# Table of net spin moment per atom, Young's modulus, orbital moment of the most magnetic element and magnetocrystalline anisotropy energy for crystals that contain manganese

The following table covers 9 crystals that contain manganese. The net spin moment per atom, Young's modulus, orbital moment of the most magnetic element and magnetocrystalline anisotropy energy given there were calculated in the unnamed code with r2SCAN.

| crystal | structure | net moment per atom (μB) | Young's modulus (GPa) | orbital moment of the most magnetic element (μB) | magnetic anisotropy, positive for an easy axis (meV/atom) |
|---|---|---|---|---|---|
| MnCoRhGe | F-43m | 1.263 | 212.76 | 0.02 | 0.00 |
| Mn4Co3Pt | P4/mmm | 2.140 | 262.92 | 0.01 | 0.31 |
| MnGaNiRh | Pmmm | 1.188 | 165.09 | 0.01 | -0.11 |
| MnInNiRh | Pmmm | 1.206 | 160.42 | 0.01 | -0.09 |
| Mn4Co3Ni | P4/mmm | 2.137 | 275.84 | 0.01 | 0.01 |
| Mn4Co3Pd | P4/mmm | 2.159 | 241.70 | 0.01 | 0.03 |
| SrMnSO6 | P312 | 0.333 | 168.87 | -0.02 | 0.01 |
| SrMnSeO6 | P312 | 0.333 | 152.05 | -0.02 | 0.01 |
| SrMnWO6 | P312 | 0.333 | 129.73 | -0.02 | 0.01 |

The net spin moment per atom and the Young's modulus tend to rise together: crystals with a larger net spin moment per atom mostly show a higher Young's modulus. This does not hold for MnInNiRh and SrMnSO6. The net spin moment per atom of MnInNiRh is larger, at 1.206 μB against 0.333 μB, but its Young's modulus is lower, at 160.42 GPa against 168.87 GPa.